Crystals of space group Fd-3m: Poisson's ratio, Debye temperature and volume per atom

I computed Poisson's ratio, Debye temperature and volume per atom for 7 crystals of space group Fd-3m with PET-MAD-S 1.6, using UPET 0.3.1. The results are in the table. The mean atomic mass follows from the formula alone.

| crystal | mean atomic mass (u) | Poisson's ratio | elastic Debye temperature (K) | volume per atom (Å³) |
|---|---|---|---|---|
| Al3S4 | 30 | 0.3133 | 455.41 | 18.2 |
| TiS2 | 37 | 0.2369 | 396.66 | 19.6 |
| V2Pb2O7 | 57 | 0.3237 | 397.80 | 12.2 |
| WS2 | 83 | 0.3244 | 274.69 | 17.8 |
| SrSnSe2 | 91 | 0.2464 | 254.43 | 29.4 |
| SnSe2 | 92 | 0.2597 | 219.50 | 27.0 |
| Nb | 93 | 0.3666 | 292.79 | 18.6 |

Where the Debye temperature is higher, the mean atomic mass is mostly lower. One exception: Nb has a higher Debye temperature than SrSnSe2, 292.79 K against 254.43 K, but its mean atomic mass is higher, 93 u against 91 u. Of all entries, Al3S4 has the highest Debye temperature (455.41 K) and SnSe2 the lowest (219.50 K).